## Table of shear modulus, density and longitudinal speed of sound for crystals that contain titanium

Below are 14 crystals that contain titanium. We calculated their shear modulus, density and longitudinal speed of sound with PET-OMat-S, using UPET 0.3.1.

\begin{tabular}{lrrr}
\hline
crystal & shear modulus (GPa) & density (g/cm³) & longitudinal speed of sound (km/s) \\
\hline
Li4ZrTi3 (I4mm) & 16.6 & 2.81 & 4.302 \\
Ti4Al2BiSb (Pmm2) & 37.5 & 6.46 & 4.680 \\
Ti2Ni2PtSi (P2\_1/m) & 47.0 & 8.60 & 5.201 \\
Ti8Si7Ge (Pmmm) & 53.2 & 4.54 & 6.525 \\
Ti2Al9Ni2Cu2 (P3m1) & 54.2 & 4.12 & 6.531 \\
ZrTiRe4 (P6\_3mc) & 59.4 & 14.38 & 4.796 \\
Ti4FeCo3 (Im-3m) & 65.2 & 6.70 & 6.051 \\
TiMnO4 (Cmmm) & 78.9 & 4.52 & 8.220 \\
TiNbRu2O8 (Cmmm) & 82.9 & 5.82 & 7.469 \\
TiCrN2 (P4/mmm) & 132.7 & 5.74 & 8.246 \\
Hf2TiVN4 (P4mm) & 133.5 & 9.96 & 6.527 \\
HfTi2NbN4 (P2/m) & 135.9 & 8.36 & 7.286 \\
Ti5VC6 (C2/m) & 175.8 & 5.03 & 9.854 \\
TiV2MoN4 (P3m1) & 225.7 & 6.75 & 9.552 \\
\hline
\end{tabular}

Li4ZrTi3 has the lowest longitudinal speed of sound of all entries. Ti5VC6 has the highest longitudinal speed of sound. As a rule, a higher shear modulus comes with a higher longitudinal speed of sound. There may be exceptions. Not all crystals follow it. Hf2TiVN4 has a higher shear modulus than TiMnO4, 133.5 GPa versus 78.9 GPa. Its longitudinal speed of sound, however, is lower: 6.527 km/s versus 8.220 km/s. Of the crystals listed, 3 contain vanadium. Their longitudinal speed of sound averages 8.644 km/s, against 6.301 km/s for the others.